## Crystals that contain gallium: effective electron mass, band gap and effective hole mass

Calculations with LDA in GPAW 26.7.0 provided the effective electron mass, band gap and effective hole mass of 9 crystals that contain gallium, which are summarized in the table below. Structural relaxation had been done separately, with PBEsol, prior to the calculations reported here. Unlike the other columns, the mean atomic mass is taken from the formula and not from the calculations.

| crystal | electron mass (mₑ) | band gap (eV) | hole mass (mₑ) | mean atomic mass (u) |
|---|---|---|---|---|
| SrLaGaO4 (I4mm) | 0.66 | 3.23 | 2.169 | 51.5 |
| Ga3InP4 (Cm) | 0.10 | 1.07 | 0.184 | 56.0 |
| YAl3Ga2N6 (P3m1) | 0.27 | 2.19 | 0.898 | 32.8 |
| Al3Ga2InAs2P4 (Cm) | 0.18 | 1.16 | 0.259 | 50.7 |
| Be2GaCuS4 (I-42m) | 0.66 | 2.21 | 0.559 | 34.9 |
| Ga4InN5 (I-4) | 0.13 | 1.33 | 0.306 | 46.4 |
| Ga2HgSe4 (I-4) | 0.10 | 0.86 | 0.200 | 93.7 |
| AlGa2As2P (Imm2) | 0.08 | 1.17 | 0.162 | 57.9 |
| Al4GaInAs6 (P3m1) | 0.08 | 0.46 | 0.210 | 61.8 |

When the crystals are compared pairwise, the one with the larger effective hole mass mostly has the larger effective electron mass too. Not every pair follows the rule. For Al4GaInAs6 the effective hole mass is 0.210 mₑ and for Ga3InP4 it is 0.184 mₑ, yet the effective electron mass of Al4GaInAs6 (0.08 mₑ) is smaller than that of Ga3InP4 (0.10 mₑ). The effective hole mass ranges from 0.162 mₑ for AlGa2As2P to 2.169 mₑ for SrLaGaO4.